# Results for point defects in crystals that contain boron: maximum shift of a host atom and outward shift of the neighbours

Below are maximum shift of a host atom and outward shift of the neighbours for 13 point defects in crystals that contain boron, as obtained from calculations with PBEsol in VASP 6.6.1.

```
crystal,crystal structure,defect,max. shift of a host atom (Å),mean outward shift of neighbours (Å)
GaBAsP,R3m,"B-on-As antisite, −1.2% biaxial strain in the (0001) plane, cell of 28 atoms",0.409,-0.306
GaInBP3,P3m1,"Ga vacancy, cell of 23 atoms",0.365,-0.241
BaB6,R-3m,"B vacancy, +3% biaxial strain in the (111) plane, cell of 27 atoms",0.230,0.111
Al3BN4,P-42m,"Al-on-B antisite, +2.4% biaxial strain in the (001) plane, cell of 32 atoms",0.226,0.226
AlB3P4,P-4m2,"P-on-B antisite (site 2 of 2), cell of 32 atoms",0.197,0.196
LiBO2,I-42d,"O vacancy, cell of 31 atoms",0.167,-0.142
Hf4BC3,Pm-3m,"Hf vacancy (next to 2 B and 4 C), cell of 31 atoms",0.113,0.076
NbMoB4,Pmmm,"Nb vacancy, cell of 23 atoms",0.075,-0.066
Al3BAs2P2,P3m1,"P-on-Al antisite (next to 4 As), cell of 32 atoms",0.065,0.036
Cr3MoB4,Amm2,"Cr vacancy (site 1 of 2), cell of 23 atoms",0.057,-0.028
MoB,Cmcm,"B vacancy, cell of 27 atoms",0.033,-0.024
ReB2,P6_3/mmc,"Re vacancy, cell of 23 atoms",0.032,-0.022
CdSnB4,Pmmm,"Sn-on-Cd antisite, cell of 24 atoms",0.031,0.021
```

No clear relation between maximum shift of a host atom and outward shift of the neighbours is seen in this table. The B-on-As antisite in GaBAsP has the largest maximum shift of a host atom, at 0.409 Å. The Sn-on-Cd antisite in CdSnB4 has the smallest, at 0.031 Å.